## Crystals that contain bismuth: volume per atom and formation energy

For 13 crystals that contain bismuth, the table gives the volume per atom and formation energy as calculated with PET-OMat-S in UPET.

```
crystal	structure	volume per atom (Å³)	formation energy (eV/atom)
GaBBi4Sb2	P3m1	35.25	0.42
TlBi	zinc blende	43.11	0.21
InBiSbAs	R3m	28.40	0.10
CuAuSnBi	Pmm2	22.95	-0.01
NiAuSnBi	P3m1	21.63	-0.13
Ni3Sn2BiSb	Pm	19.12	-0.15
SrHfBi2Sb4	P4/mmm	28.48	-0.18
Li2HgBi	F-43m	23.14	-0.26
NaBiSe2	Imma	26.97	-0.67
NaBiSe2	R-3m	27.59	-0.73
Lu3PdPt2Bi3	Imm2	24.65	-0.94
LaPtBi	half-Heusler	28.21	-1.02
Cs2LiBiCl6	Fm-3m	31.07	-1.78
```

No clear trend connects volume per atom with formation energy in this table. At 43.11 Å³, the volume per atom of TlBi is the largest in the table. At 19.12 Å³, that of Ni3Sn2BiSb is the smallest.